Calculated effective electron mass and minimum direct gap of crystals of space group C2/m

For 13 crystals of space group C2/m, the effective electron mass and minimum direct gap were calculated with GLLB-SC. The calculations were run in GPAW, and the results are collected in the table. The calculations were done on structures that had previously been relaxed with PBE+D3(BJ). Unlike the other columns, the mean atomic mass follows directly from the formula.

| crystal | electron mass (mₑ) | mean atomic mass (u) | minimum direct gap (eV) |
|---|---|---|---|
| Mg2ZnCl6 | 0.713 | 36.30 | 7.27 |
| MgZnCl4 | 0.586 | 38.58 | 7.10 |
| Mg2CdCl6 | 0.701 | 41.52 | 6.75 |
| MgCdCl4 | 0.564 | 46.42 | 6.56 |
| ZnCd2Cl6 | 0.439 | 55.88 | 6.18 |
| ZnCdBr4 | 0.307 | 82.90 | 4.92 |
| Cd2HgCl6 | 0.600 | 70.90 | 4.64 |
| CdHgCl4 | 0.524 | 75.80 | 4.37 |
| CdHgBr4 | 0.363 | 105.44 | 3.46 |
| AlAuCl4 | 0.633 | 60.96 | 3.29 |
| InCuBr4 | 0.417 | 83.00 | 2.12 |
| PtSnS4 | 0.420 | 73.67 | 1.67 |
| PtSnSe2S2 | 0.441 | 89.31 | 1.18 |

- A tendency can be seen for the mean atomic mass to be lower in crystals whose effective electron mass is larger.
- Cd2HgCl6 and MgCdCl4 go against this. Although the effective electron mass of Cd2HgCl6 (0.600 mₑ) is larger than that of MgCdCl4 (0.564 mₑ), a higher mean atomic mass is obtained for Cd2HgCl6: 70.90 u against 46.42 u.
- For ZnCd2Cl6 and PtSnSe2S2, almost equal values of effective electron mass are found, 0.439 mₑ and 0.441 mₑ, while the mean atomic mass differs clearly: 55.88 u against 89.31 u.